## Survey of formation energy and maximum atomic spin moment across crystals that contain rhodium

The table below lists the formation energy and maximum atomic spin moment of 14 crystals that contain rhodium, calculated with PBEsol in VASP. The mean atomic mass given in the table is not a calculated quantity. It follows directly from the chemical formula.

```
crystal              mean atomic mass (u)  formation energy (eV/atom)  max. spin moment of an atom (μB)
SrCaRh3O8 (R3m)                        43                     -1.5783                             0.118
Al4CoNiRh2 (P4/mmm)                    54                     -0.8336                             0.203
Co7Rh (C2/m)                           64                      0.0508                             1.731
Fe3Rh3Si2Ge (P-6)                      67                     -0.4128                             2.617
CoNi3Rh (Imm2)                         68                      0.0373                             1.780
Fe2CoRh (P4/mmm)                       68                      0.0067                             2.897
NiCuRh (P3m1)                          75                      0.0721                             0.621
AlRhRu (Pmmm)                          77                      0.2338                             0.417
FeRhGe (P-62m)                         77                     -0.2173                             2.721
CoRh (CsCl type)                       81                      0.2176                             2.027
MnInNiRh (Pmmm)                        83                     -0.1481                             3.682
CoCuAgRh (P1)                          83                      0.2433                             1.794
CoRh3Ru2 (P3m1)                        95                      0.0679                             1.434
NiAgRh6 (P-6m2)                        98                      0.2183                             0.910
```

The data suggest a general tendency: where the mean atomic mass is higher, the formation energy is usually higher too. One departure from the trend concerns MnInNiRh and NiCuRh. With 83 u against 75 u, MnInNiRh has the higher mean atomic mass, but its formation energy (-0.1481 eV/atom) is lower than that of NiCuRh (0.0721 eV/atom). The formation energy ranges from -1.5783 eV/atom for SrCaRh3O8 to 0.2433 eV/atom for CoCuAgRh.